This memo covers 6 crystals that contain lead. Their band gaps were calculated with GPAW using r2SCAN, and the results are tabulated below. Relaxed structures from rev-vdW-DF2 served as the starting point for these calculations. The mean atomic mass is not a calculated result: it follows directly from the chemical formula.

| crystal | structure | band gap (eV) | mean atomic mass (u) |
|---|---|---|---|
| Pb2SeS | Amm2 | 1.036 | 131.4 |
| GePbSe2 | I4_1/amd | 0.370 | 109.4 |
| SnPbSeS | P3m1 | 0.861 | 109.2 |
| PbSnS2 | P4mm | 0.600 | 97.5 |
| Si2Pb3C3 | P3m1 | 0.000 | 89.2 |
| ZnSnPb2O5 | P3m1 | 0.000 | 75.4 |

Splitting the table, the 3 crystals that contain sulfur give a mean band gap of 0.832 eV and the others 0.123 eV. A larger band gap tends to go with a higher mean atomic mass, although not in every case. Compare SnPbSeS with GePbSe2: band gap 0.861 eV against 0.370 eV, mean atomic mass 109.2 u against 109.4 u. Here the larger band gap comes with a lower mean atomic mass, contrary to the tendency.